These are my optB88-vdW results from VASP 6.6.1 for 14 crystals that contain aluminium, listing the density, volume per atom and minimum direct gap of each.

```
crystal        structure  density (g/cm³)  volume per atom (Å³)  minimum direct gap (eV)
AlGaO3              Imma            5.152                 9.329                      2.0
AlInCu2Te4           I-4            5.473                29.554                      0.4
AlInAs2              R3m            4.604                26.297                      0.3
Al2GaAs2P           P3m1            3.734                22.568                      1.2
Al2SbP              P3m1            3.411                25.155                      0.3
AlAgSeS       I2_12_12_1            4.411                23.142                      1.5
AlBN2              P-4m2            3.341                 8.177                      3.2
YAlO3           P6_3/mmc            4.578                11.889                      4.0
Al2O3               R-3c            3.901                 8.679                      6.1
YScAlN3             P3m1            4.890                11.481                      1.6
AlInO3              Imma            6.183                10.194                      1.9
HfAlAu      half-Heusler           10.847                20.537                      0.7
NbAlO4             P-4m2            5.098                 9.983                      2.2
YAlO3               Imma            5.299                10.272                      4.4
```

The volume per atom tells you little about the density in this table. I don't see a consistent pattern. I computed density as the mean atomic mass divided by the volume per atom. With u and Å³ as units, a factor of 1.6605 converts the result to g/cm³. The density ranges from 3.341 g/cm³ for AlBN2 up to 10.847 g/cm³ for HfAlAu.